# Table of change in volume per atom, density of states near the Fermi level and distance to the site's neighbours for point defects in crystals that contain palladium

PBE calculations in GPAW 26.7.0 gave the change in volume per atom, density of states near the Fermi level and distance to the site's neighbours listed here for 16 point defects in crystals that contain palladium.

| crystal | crystal structure | defect | change in volume (%) | DOS within 0.4 eV of the Fermi level (states/eV per atom) | mean distance to neighbours (Å) |
|---|---|---|---|---|---|
| PdPt2IrSi4 | Pm | 25% Al | 1.3 | 0.25 | 2.616 |
| Al2AgPd | Heusler | 25% Si | 0.5 | 0.27 | 2.738 |
| PdGe | Pnma | 25% Si | −2.2 | 0.29 | 2.639 |
| Pd4Si3Ge | Pm | 16.7% Sb, −3% biaxial strain in the (010) plane | 4.1 | 0.30 | 2.750 |
| Cu3Pd | Cu3Au type | Zn-doped, cell of 32 atoms | −0.4 | 0.32 | 2.616 |
| Li4Ga2PdPt | R3m | Si-doped, cell of 32 atoms | −1.0 | 0.32 | 2.557 |
| PdAs2 | Pa-3 | 12.5% S | −0.6 | 0.33 | 2.499 |
| In3Pd5 | Pbam | 16.7% Al | −2.4 | 0.35 | 2.857 |
| LiPd2Sn | Heusler | Pt-doped, cell of 32 atoms | 0.0 | 0.41 | 2.744 |
| Co2PdPtSi2 | P-4m2 | 12.5% Cu | 0.8 | 0.42 | 2.377 |
| PdSe2 | Pa-3 | Ir-doped, cell of 24 atoms | −1.0 | 0.57 | 2.527 |
| HfPd2 | I4/mmm | 20% Y, +2.4% biaxial strain in the (001) plane | 1.6 | 0.60 | 2.960 |
| PdIrGe | P4/nmm | Ga-doped, cell of 24 atoms | −0.1 | 0.72 | 2.539 |
| LiPd3 | Cu3Au type | Pb-doped, cell of 32 atoms | 2.7 | 0.86 | 2.838 |
| Fe6PdPt | P4/mmm | 16.7% Ru | 0.4 | 1.25 | 2.649 |
| NiPd | P-3m1 | 16.7% Cu | −2.1 | 1.40 | 2.630 |

In this table, distance to the site's neighbours and density of states near the Fermi level show no clear relation. NiPd with 16.7% Cu tops the table in density of states near the Fermi level with 1.40 states/eV per atom, while PdPt2IrSi4 with 25% Al is at the bottom with 0.25 states/eV per atom.